Effective hole mass and effective electron mass across crystals of four elements, calculated values

The table below lists the effective hole mass and effective electron mass of 10 crystals of four elements, which I calculated with PBE in CP2K 2026.2. Structural relaxation was done separately, with PBEsol, before the calculations reported here. The column with the mean atomic mass comes from the formula alone.

```
crystal              mean atomic mass (u)  hole mass (mₑ)  electron mass (mₑ)
Sc2AlBiO6 (R3)                      42.19           1.751                 0.8
Y4AlGaAs6 (P3m1)                    75.16           0.212                 0.1
Sc3Al2GaN6 (Cm)                     28.55           1.524                 1.1
CaSc2ZrO6 (P2_1/c)                  31.72           1.202                 1.4
Ca3Nb4Pb3S16 (C2/m)                 62.55           1.127                 0.8
Sr2HfSnO6 (P4/mmm)                  56.84           1.279                 0.3
K4CuAgP2 (C2/m)                     48.72           1.981                 0.4
RbInBrCl (P4mm)                     78.91           1.175                 0.3
CsRbSn2Cl6 (P4/mmm)                 66.85           0.070                 0.1
TaNb2SbO10 (P4mm)                   46.32           1.504                 0.4
```

The effective hole mass ranges from 0.070 mₑ for CsRbSn2Cl6 to 1.981 mₑ for K4CuAgP2. Crystals with a higher mean atomic mass tend to have a smaller effective hole mass, though not in every case. An example against the trend: K4CuAgP2 has a higher mean atomic mass than CaSc2ZrO6, 48.72 u compared with 31.72 u, and still a larger effective hole mass, 1.981 mₑ compared with 1.202 mₑ. The same happens with RbInBrCl and CsRbSn2Cl6. Although RbInBrCl has the higher mean atomic mass (78.91 u versus 66.85 u), its effective hole mass is larger: 1.175 mₑ against 0.070 mₑ for CsRbSn2Cl6.